Here I collect 12 crystals of two elements together with their Young's modulus, elastic constant C44, density of states near the Fermi level and elastic constant C12. All values come from my own PBEsol calculations in Quantum ESPRESSO 7.5.

```json
[
  {"crystal": "AlIr7", "structure": "Fm-3m", "Young's modulus (GPa)": 519, "C44 (GPa)": 256.5, "DOS within 0.2 eV of the Fermi level (states/eV per atom)": 0.77, "C12 (GPa)": 250.0},
  {"crystal": "TaRh3", "structure": "Cu3Au type", "Young's modulus (GPa)": 432, "C44 (GPa)": 210.7, "DOS within 0.2 eV of the Fermi level (states/eV per atom)": 0.52, "C12 (GPa)": 210.0},
  {"crystal": "TiS", "structure": "WC type", "Young's modulus (GPa)": 272, "C44 (GPa)": 160.2, "DOS within 0.2 eV of the Fermi level (states/eV per atom)": 0.19, "C12 (GPa)": 87.9},
  {"crystal": "CuIr2", "structure": "P4/mmm", "Young's modulus (GPa)": 191, "C44 (GPa)": 160.0, "DOS within 0.2 eV of the Fermi level (states/eV per atom)": 1.37, "C12 (GPa)": 136.0},
  {"crystal": "V3Co", "structure": "Pm-3n", "Young's modulus (GPa)": 307, "C44 (GPa)": 99.3, "DOS within 0.2 eV of the Fermi level (states/eV per atom)": 0.77, "C12 (GPa)": 126.3},
  {"crystal": "AlRh", "structure": "NiAs type", "Young's modulus (GPa)": 199, "C44 (GPa)": 62.4, "DOS within 0.2 eV of the Fermi level (states/eV per atom)": 0.66, "C12 (GPa)": 102.2},
  {"crystal": "Mg3Pd", "structure": "Cu3Au type", "Young's modulus (GPa)": 81, "C44 (GPa)": 56.9, "DOS within 0.2 eV of the Fermi level (states/eV per atom)": 0.32, "C12 (GPa)": 59.0},
  {"crystal": "Al2Ir", "structure": "antifluorite", "Young's modulus (GPa)": 116, "C44 (GPa)": 45.5, "DOS within 0.2 eV of the Fermi level (states/eV per atom)": 0.42, "C12 (GPa)": 123.9},
  {"crystal": "Ag3Sn", "structure": "Cu3Au type", "Young's modulus (GPa)": 76, "C44 (GPa)": 35.3, "DOS within 0.2 eV of the Fermi level (states/eV per atom)": 0.31, "C12 (GPa)": 92.8},
  {"crystal": "MnTe", "structure": "rock salt", "Young's modulus (GPa)": 82, "C44 (GPa)": 21.6, "DOS within 0.2 eV of the Fermi level (states/eV per atom)": 0.69, "C12 (GPa)": 14.2},
  {"crystal": "RbC8", "structure": "P6/mmm", "Young's modulus (GPa)": 172, "C44 (GPa)": 4.7, "DOS within 0.2 eV of the Fermi level (states/eV per atom)": 0.24, "C12 (GPa)": 88.3},
  {"crystal": "Sr2N", "structure": "R-3m", "Young's modulus (GPa)": 29, "C44 (GPa)": 2.4, "DOS within 0.2 eV of the Fermi level (states/eV per atom)": 0.32, "C12 (GPa)": 23.5}
]
```

Broadly, I see elastic constant C12 and Young's modulus rising and falling together here, in the sense that a higher elastic constant C12 tends to come with a higher Young's modulus. Compare Al2Ir and TiS. The elastic constant C12 is 123.9 GPa for Al2Ir and 87.9 GPa for TiS, the Young's modulus 116 GPa and 272 GPa. Here the crystal with the higher elastic constant C12 has the lower Young's modulus, contrary to the trend. The mean elastic constant C12 is 170.0 GPa for the 3 crystals that contain iridium and 89.4 GPa for all others. I find the highest elastic constant C12 for AlIr7, at 250.0 GPa, and the lowest for MnTe, at 14.2 GPa.